This table gives calculated mean nearest-neighbour distance, Young's modulus, transverse speed of sound and longitudinal speed of sound for 11 crystals of space group P-43m. The method is r2SCAN, and the program is the unnamed code. Calculations of this kind do not show whether all of these crystals can be made. Some of them exist only on paper.

```
crystal      mean nearest-neighbour distance (Å)  Young's modulus (GPa)  transverse speed of sound (km/s)  longitudinal speed of sound (km/s)
Sc3AlN4                                    2.001                 145.95                              4.00                                 8.3
SiGe7                                      2.428                 136.89                              3.40                                 5.5
Ge7Sn                                      2.496                 115.16                              2.99                                 4.9
Sc4PdPt3Sb4                                2.744                 149.36                              2.56                                 4.7
V4Fe4Bi3Sb                                 2.524                 111.81                              2.04                                 4.7
FeCu3S4                                    2.246                  59.02                              2.37                                 4.3
La4Pt4Bi3Sb                                2.971                  89.23                              1.79                                 3.5
Cd3HgTe4                                   2.840                  37.65                              1.51                                 3.1
Hg4TeS3                                    2.618                  34.49                              1.28                                 3.0
CdHg3Te4                                   2.843                  29.99                              1.23                                 2.8
Ag4Br3Cl                                   2.638                   5.86                              0.63                                 2.7
```

La4Pt4Bi3Sb has the largest mean nearest-neighbour distance in the table, 2.971 Å, and Sc3AlN4 has the smallest, at 2.001 Å. There is a tendency for the transverse speed of sound to be lower in crystals whose mean nearest-neighbour distance is larger. The tendency does not hold for La4Pt4Bi3Sb and Ag4Br3Cl. The mean nearest-neighbour distance of La4Pt4Bi3Sb is larger (2.971 Å against 2.638 Å), but its transverse speed of sound is higher (1.79 km/s against 0.63 km/s).